Calculations with LDA, performed in VASP, provide the formation energy, lattice parameter c and mean nearest-neighbour distance of the 14 crystals of space group P-6m2 that contain bromine gathered in the following table.

```
crystal	formation energy (eV/atom)	c (Å)	mean nearest-neighbour distance (Å)
CsBa2PBr2	-1.7463	12.5705	3.28
VBiP2Br2	-0.4182	12.3523	2.65
Sr2IBr3	-2.0927	11.9082	2.94
VInP2Br2	-0.4618	11.5874	2.57
Ca2IBr3	-2.0426	11.2976	2.78
Cd2IBr3	-0.8177	10.8361	2.68
Mg2IBr3	-1.4558	10.5330	2.59
Zn2IBr3	-0.7650	10.2871	2.53
Cu2IBr3	-0.4017	10.2266	2.45
Cu2PBrN2	0.4700	10.0378	2.12
Co2IBr3	-0.2402	9.9485	2.37
VCu2BrN2	-0.2728	9.2090	2.07
TaCu2BrN2	-0.3796	9.1852	2.11
NbCu2BrN2	-0.3937	9.1336	2.10
```

In most cases, a crystal with a larger mean nearest-neighbour distance than another also has a larger lattice parameter c. An example of an exception is provided by Ca2IBr3 and VBiP2Br2. The mean nearest-neighbour distance is larger for Ca2IBr3 (2.78 Å) than for VBiP2Br2 (2.65 Å), but the lattice parameter c is smaller for Ca2IBr3, at 11.2976 Å against 12.3523 Å.